Table of band gap and formation energy for crystals of space group P2_1/m

The table lists the band gap and formation energy of 15 crystals of space group P2_1/m. All values were calculated with r2SCAN+D3(BJ) in GPAW.

| crystal | band gap (eV) | formation energy (eV/atom) |
|---|---|---|
| PbH9C3I | 3.58 | -0.1395 |
| ZrS3 | 1.46 | -1.5434 |
| Sn2SeS3 | 1.27 | -0.5588 |
| W2Se3S | 1.06 | -0.7212 |
| ZrSe3 | 0.61 | -1.2563 |
| Sb4Te3S3 | 0.57 | -0.2202 |
| BiSbTe2Se | 0.36 | -0.2660 |
| Mo2Te3Se | 0.00 | -0.4044 |
| ZnSeCl | 0.00 | -0.8396 |
| SnTeSe | 0.00 | -0.2631 |
| ZrTe2S | 0.00 | -1.0371 |
| Ti2Te3Se | 0.00 | -0.9360 |
| TiTe3 | 0.00 | -0.5824 |
| W2Te3Se | 0.00 | -0.2439 |
| ZrTe3 | 0.00 | -0.8437 |

Knowing the band gap of a crystal here says little about its formation energy. Replacing one element by the next one down its group raises the formation energy each time: ZrS3 -1.5434 eV/atom, ZrSe3 -1.2563 eV/atom, ZrTe3 -0.8437 eV/atom. Among these crystals, PbH9C3I has the highest formation energy (-0.1395 eV/atom) and ZrS3 the lowest formation energy (-1.5434 eV/atom). Splitting the table helps here. The 4 crystals that contain zirconium have a mean formation energy of -1.1701 eV/atom, the others one of -0.4705 eV/atom.